# Computed distance to the site's neighbours, maximum gap near the Fermi level and maximum atomic spin moment for boron-doped crystals

This entry collects 9 boron-doped crystals. For each one I list the distance to the site's neighbours, maximum gap near the Fermi level and maximum atomic spin moment, calculated in GPAW at the PBE level.

| crystal | crystal structure | defect | mean distance to neighbours (Å) | max. gap near the Fermi level (eV) | max. spin moment of an atom (μB) |
|---|---|---|---|---|---|
| Rb2PdC2 | P-3m1 | B-doped, −0.75% biaxial strain in the (0001) plane, cell of 30 atoms | 1.4125 | 1.2 | 0.26 |
| TiSi2SnO8 | Immm | B-doped, cell of 36 atoms | 1.9343 | 1.5 | 0.41 |
| SiGeS4 | I-4 | B-doped, cell of 30 atoms | 1.9313 | 2.1 | 0.10 |
| YNbSi2O8 | I-4 | B-doped, cell of 24 atoms | 1.5138 | 2.3 | 0.13 |
| GeO2 | P4_12_12 | B-doped, cell of 24 atoms | 1.4723 | 2.9 | 0.18 |
| SiGeO4 | I-4 | B-doped, cell of 30 atoms | 1.4683 | 4.0 | 0.14 |
| HfSiO4 | I-4m2 | B-doped, +1% biaxial strain in the (001) plane, cell of 24 atoms | 1.4668 | 4.3 | 0.13 |
| BaGeF6 | R-3m | B-doped, +1.6% biaxial strain in the (0001) plane, cell of 32 atoms | 1.9135 | 5.3 | 0.28 |
| SiO2 | C2 | B-doped, cell of 24 atoms | 1.4721 | 5.5 | 0.14 |

In these crystals the maximum gap near the Fermi level and the distance to the site's neighbours look unrelated. The distance to the site's neighbours runs from 1.4125 Å for B-doped Rb2PdC2 up to 1.9343 Å for B-doped TiSi2SnO8.